# Films that contain arsenic: mean nearest-neighbour distance and surface energy

This table shows the mean nearest-neighbour distance and surface energy of 18 films that contain arsenic. None of the values is measured: all were calculated in UPET 0.3.1 with PET-MAD-S 1.6.

| crystal | crystal structure | film | mean nearest-neighbour distance (Å) | surface energy (J/m²) |
|---|---|---|---|---|
| B2AsN(010) | C2/m | 5.2 Å | 1.573 | 0.647 |
| Si3As3N(0001) | P6_3/m | 7.7 Å | 2.040 | 0.412 |
| Ga2AsN(010) | Cm | 16.0 Å | 2.063 | 0.602 |
| InBAsP(11-20) | P3m1 | 5.6 Å | 2.103 | 0.469 |
| FeAsS(001) | P2_1/c | 10.5 Å | 2.202 | 1.157 |
| FeAsCl(010) | Pmn2_1 | 22.9 Å | 2.271 | 1.779 |
| Al5As4P(100) | I-4m2 | 4.0 Å | 2.364 | 0.692 |
| AlGaAsP(010) | Pmc2_1 | 6.8 Å | 2.369 | 0.632 |
| Ga2In2As3P(010) | Cm | 4.1 Å | 2.416 | 0.481 |
| GaInAsP(010) | Cm | 10.2 Å | 2.430 | 0.659 |
| AlGa2As3(11-20) | P3m1 | 8.1 Å | 2.435 | 0.735 |
| V3Si4As2(001) | C222 | 19.3 Å | 2.453 | 1.959 |
| Al4GaSbAs4(11-20) | R3m | 6.1 Å | 2.455 | 0.791 |
| BaRh2AsP(100) | I4mm | 7.9 Å | 2.527 | 0.973 |
| CaZn2As2(11-20) | P-3m1 | 6.3 Å | 2.557 | 0.786 |
| BaRu2As2(101) | I4/mmm | 4.0 Å | 2.609 | 1.360 |
| In3Sb2As(100) | I-4m2 | 9.1 Å | 2.725 | 0.473 |
| Sn4As3(10-11) | R-3m | 7.0 Å | 2.738 | 0.533 |

If we compare the surface energy with the mean nearest-neighbour distance, no clear pattern appears in this set of crystals. Of all the crystals listed, Sn4As3(10-11) has the largest mean nearest-neighbour distance, at 2.738 Å. The smallest mean nearest-neighbour distance belongs to B2AsN(010), at 1.573 Å. InBAsP(11-20) and In3Sb2As(100) have nearly the same surface energy (0.469 J/m² and 0.473 J/m²), but clearly different mean nearest-neighbour distances: 2.103 Å and 2.725 Å.